Calculated distance to the site's neighbours, maximum atomic spin moment and change in volume per atom for point defects in crystals that contain oxygen

Calculations with PBEsol in the unnamed code provide the distance to the site's neighbours, maximum atomic spin moment and change in volume per atom of 9 point defects in crystals that contain oxygen, which are given in the table below.

| crystal | crystal structure | defect | mean distance to neighbours (Å) | max. spin moment of an atom (μB) | change in volume (%) |
|---|---|---|---|---|---|
| MoO3 | P2_1/c | Rh-doped, cell of 32 atoms | 1.921 | 0.95 | −3.702 |
| NiMoO4 | P2/c | N-doped, cell of 24 atoms | 1.863 | 1.41 | −0.938 |
| HfO2 | Pca2_1 | Nb-doped, cell of 24 atoms | 2.115 | 0.42 | −0.610 |
| SrRu2O6 | P-31m | Ir-doped, cell of 27 atoms | 1.947 | 0.96 | 0.694 |
| Li2MnO3 | C2/m | F-doped, cell of 36 atoms | 2.102 | 2.88 | 1.266 |
| MgAl2O4 | Cmcm | Cd-doped, cell of 70 atoms | 2.153 | 0.24 | 1.964 |
| BeO | P4_2/mnm | Sb-doped, cell of 64 atoms | 2.186 | 0.15 | 4.449 |
| Ba2SnO4 | I4/mmm | P-doped, cell of 35 atoms | 2.394 | 0.40 | 5.000 |
| MnInO3 | P6_3/mmc | 25% Sn | 2.045 | 3.10 | 5.769 |

The distance to the site's neighbours and the maximum atomic spin moment tend to move in opposite directions: where the distance to the site's neighbours is larger, the maximum atomic spin moment is usually smaller. Not every pair follows this pattern. For F-doped Li2MnO3 the distance to the site's neighbours is 2.102 Å and for Rh-doped MoO3 it is 1.921 Å, so F-doped Li2MnO3 has the larger distance to the site's neighbours, yet the maximum atomic spin moment of F-doped Li2MnO3, 2.88 μB, is larger than the 0.95 μB of Rh-doped MoO3. The distance to the site's neighbours is largest for P-doped Ba2SnO4, at 2.394 Å, and smallest for N-doped NiMoO4, at 1.863 Å. Nb-doped HfO2 (distance to the site's neighbours 2.115 Å, maximum atomic spin moment 0.42 μB) and F-doped Li2MnO3 (distance to the site's neighbours 2.102 Å, maximum atomic spin moment 2.88 μB) agree closely in the first property and differ clearly in the second.